### Summary of defect formation energy, maximum shift of a host atom and outward shift of the neighbours for cadmium vacancies in crystals that contain sulfur

Calculations with PBEsol, carried out in Quantum ESPRESSO 7.5, provide the defect formation energy, maximum shift of a host atom and outward shift of the neighbours of the 9 cadmium vacancies in crystals that contain sulfur listed below.

| crystal | crystal structure | defect | defect formation energy (eV) | max. shift of a host atom (Å) | mean outward shift of neighbours (Å) |
|---|---|---|---|---|---|
| Cd3Se2S | Cm | Cd vacancy (site 5 of 6), cell of 23 atoms | 3.285 | 0.262 | -0.22 |
| Cd4Se3S | P-43m | Cd vacancy, cell of 31 atoms | 3.417 | 0.263 | -0.21 |
| ZnCdSeS | R3m | Cd vacancy, cell of 27 atoms | 3.640 | 0.223 | -0.20 |
| Cd4Te2SeS | R3m | Cd vacancy (next to 1 S and 3 Se), cell of 31 atoms | 2.913 | 0.175 | -0.14 |
| Cd5HgS6 | P3m1 | Cd vacancy (site 3 of 5), cell of 35 atoms | 3.843 | 0.193 | -0.13 |
| Cd2HgS3 | P3m1 | Cd vacancy (site 1 of 4), cell of 35 atoms | 3.741 | 0.233 | -0.13 |
| Cd2SeS | P3m1 | Cd vacancy (next to 3 S and 1 Se), cell of 35 atoms | 3.602 | 0.270 | -0.12 |
| MnCdS2 | R3m | Cd vacancy, cell of 27 atoms | 2.016 | 0.197 | -0.11 |
| Cd6TeS5 | P3m1 | Cd vacancy (site 3 of 6), cell of 35 atoms | 3.731 | 0.171 | -0.07 |

Of the crystals in the table, the Cd vacancy in Cd5HgS6 has the highest defect formation energy, at 3.843 eV, and the Cd vacancy in MnCdS2 has the lowest, at 2.016 eV. The values of defect formation energy do not follow those of outward shift of the neighbours in any recognizable pattern here.

Only neutral defects are considered here. Atoms added or removed are exchanged with the pure elements.